The table below collects the calculated density of states near the Fermi level, elastic constant C12 and Poisson's ratio of 9 elemental crystals, obtained with WC in SIESTA 5.4.2.

| crystal | DOS within 0.2 eV of the Fermi level (states/eV per atom) | C12 (GPa) | Poisson's ratio |
|---|---|---|---|
| Pd (P6_3/mmc) | 2.193 | 204 | 0.40 |
| Ta (bcc) | 1.304 | 172 | 0.35 |
| Mo (bcc) | 0.626 | 176 | 0.30 |
| Sn (I4/mmm) | 0.539 | 48 | 0.38 |
| W (bcc) | 0.454 | 221 | 0.29 |
| Na (I4/mmm) | 0.432 | 9 | 0.31 |
| Ag (P6_3/mmc) | 0.269 | 107 | 0.38 |
| Sn (diamond) | 0.061 | 32 | 0.28 |
| Ge (diamond) | 0.019 | 47 | 0.23 |

A higher Poisson's ratio is, for the most part, accompanied by a higher density of states near the Fermi level. One exception is Ag: its Poisson's ratio is higher than that of Mo (0.38 against 0.30), yet its density of states near the Fermi level, 0.269 states/eV per atom, is lower than that of Mo, 0.626 states/eV per atom. The density of states near the Fermi level ranges from 0.019 states/eV per atom for Ge to 2.193 states/eV per atom for Pd.